**Elastic constant C11, elastic constant C12 and mean nearest-neighbour distance calculated for crystals of two elements**

Calculated values of elastic constant C11, elastic constant C12 and mean nearest-neighbour distance are given below for 7 crystals of two elements. All were obtained with r2SCAN using the unnamed code.

| crystal | structure | C11 (GPa) | C12 (GPa) | mean nearest-neighbour distance (Å) |
|---|---|---|---|---|
| CeO2 | fluorite | 363.9 | 105.55 | 2.3544 |
| AlP | NiAs type | 198.8 | 74.56 | 2.5195 |
| TaAs | rock salt | 386.7 | 57.19 | 2.6194 |
| LuS | rock salt | 281.1 | 26.53 | 2.6802 |
| LaS | rock salt | 202.2 | 25.68 | 2.9445 |
| PbS | rock salt | 138.5 | 17.65 | 2.9871 |
| CeS | rock salt | 242.8 | 14.46 | 2.8430 |

Among the crystals listed, PbS has the largest mean nearest-neighbour distance, at 2.9871 Å, and CeO2 the smallest, at 2.3544 Å. Where the elastic constant C12 is higher, the mean nearest-neighbour distance is, as a rule, smaller. An exception is formed by LaS and CeS: the elastic constant C12 of LaS (25.68 GPa) is higher than that of CeS (14.46 GPa), yet its mean nearest-neighbour distance (2.9445 Å) is larger than that of CeS (2.8430 Å).